**The minimum optical phonon frequency, band gap and maximum zone-centre phonon frequency without LO shift of crystals that contain oxygen**

I ran PBEsol calculations in GPAW 26.7.0 for 9 crystals that contain oxygen, and the table collects the resulting minimum optical phonon frequency, band gap and maximum zone-centre phonon frequency without LO shift. No calculation lies behind the mean atomic mass. The formula fixes it.

```
crystal,structure,mean atomic mass (u),min. optical phonon at Γ (cm⁻¹),band gap (eV),"max. phonon at Γ, no LO shift (cm⁻¹)"
KNbO3,R3m,36.00,177.5,2.34,573.50
HgPbO2,R-3m,109.95,37.6,1.02,623.48
HfTiSO,P3m1,68.60,168.8,0.00,404.65
ZrSO,P4/nmm,46.43,167.8,0.59,563.74
YVPb2O6,Amm2,65.02,47.6,2.28,823.04
BaHgO2,R-3m,92.48,76.8,2.46,642.00
HfZn2SnO6,R3,52.40,83.7,2.65,721.07
Mg2ZrSnO6,Fm-3m,35.45,-300.2,0.95,890.18
CrIn2O6,P-31m,41.96,-129.1,0.46,737.64
```

The maximum zone-centre phonon frequency without LO shift and the minimum optical phonon frequency largely move against each other: the higher the one, the lower the other, as a rule. The tendency does not hold for HfZn2SnO6 compared with HgPbO2. Although the maximum zone-centre phonon frequency without LO shift of HfZn2SnO6 is higher (721.07 cm⁻¹ against 623.48 cm⁻¹), its minimum optical phonon frequency, 83.7 cm⁻¹, is higher than the 37.6 cm⁻¹ of HgPbO2. Mg2ZrSnO6 has the highest maximum zone-centre phonon frequency without LO shift here (890.18 cm⁻¹), while HfTiSO sits at the other end with 404.65 cm⁻¹. I should mention that PBEsol usually gives band gaps smaller than those found by measurement. In the phonon table, a negative frequency marks an imaginary one, and it tells me that the structure is not stable in this form.